# Calculated mean nearest-neighbour distance and band gap for films with (010) faces that contain gallium

Calculated with PBEsol in GPAW, the mean nearest-neighbour distance and band gap of 18 films with (010) faces that contain gallium are collected in the table below.

```
crystal            crystal structure                    film  mean nearest-neighbour distance (Å)  band gap (eV)
Al3Ga2(010)                     Immm                   6.2 Å                                 2.80           0.00
NaHfGa8(010)                    C2/m                   9.0 Å                                 2.69           0.00
AlGa(010)                         Cm                   4.5 Å                                 2.80           0.00
Ga(010)                         Cmce                   7.6 Å                                 2.63           0.00
GaAgSeS(010)                      Cc                   4.1 Å                                 2.35           2.34
Ca2GaSn(010)                    Amm2                   6.8 Å                                 2.91           0.00
AlGaInAs3(010)                    Cm                   8.2 Å                                 2.48           1.05
Ga4InSb2As3(010)                  Cm                   4.2 Å                                 2.48           1.25
Al3Ga2InAs6(010)                  Cm                  12.2 Å                                 2.46           0.88
CsGaSe3(010)                  P2_1/c                   6.4 Å                                 2.62           2.01
Ca2GaSb(010)                    Amm2                   9.2 Å                                 2.92           0.00
GaAlAs2(010)                  Pmc2_1                  13.8 Å                                 2.44           1.20
Ga4Si3Ge3Sn2(010)                  –  8 Å, Ga at the surface                                 2.58           0.00
Ga2Se3(010)                       Cc                  17.5 Å                                 2.39           1.26
Ga2SeS2(010)                      Cc                   6.6 Å                                 2.29           1.92
AlGa2As3(010)                 Cmc2_1                  10.4 Å                                 2.43           1.14
Al2Ga3As5(010)                    Cm                   4.0 Å                                 2.41           1.65
GaAgTeSe(010)                     Cc                   4.3 Å                                 2.49           1.99
```

As the band gap increases, the mean nearest-neighbour distance mostly decreases. The tendency fails for CsGaSe3(010) and AlGa2As3(010). Although CsGaSe3(010) has the larger band gap, 2.01 eV against 1.14 eV, its mean nearest-neighbour distance of 2.62 Å is larger than the 2.43 Å of AlGa2As3(010). Likewise, the band gap of GaAgTeSe(010) is larger than that of GaAlAs2(010), 1.99 eV against 1.20 eV, yet the mean nearest-neighbour distance of GaAgTeSe(010) is larger, 2.49 Å against 2.44 Å. The largest mean nearest-neighbour distance in the table belongs to Ca2GaSb(010), at 2.92 Å, and the smallest to Ga2SeS2(010), at 2.29 Å.